**Band gap and mean nearest-neighbour distance for a set of sheets that contain bismuth**

Listed here are 8 sheets that contain bismuth together with their band gap and mean nearest-neighbour distance, each obtained from a PBE+D3(BJ) calculation in the unnamed code.

```
crystal                          form  band gap (eV)  mean nearest-neighbour distance (Å)
Bi3Sb3Te5Se4             single layer           0.72                                2.955
Bi4Sb2Te9                    2 layers           0.50                                3.058
BiSbSe3       turned 180°, Se over Bi           0.43                                2.861
Bi4Te3S3                 single layer           1.00                                2.870
BiSbTeSe2                    3 layers           0.49                                2.904
Bi2Sb4Te9                    2 layers           0.46                                3.031
InBi2SbTe4S2             single layer           0.80                                2.874
BiSb3Te4Se2                  2 layers           0.42                                2.983
```

Among these crystals, Bi4Sb2Te9 has the largest mean nearest-neighbour distance, at 3.058 Å, and BiSbSe3 the smallest, at 2.861 Å. The band gap does not follow the mean nearest-neighbour distance in any clear way here.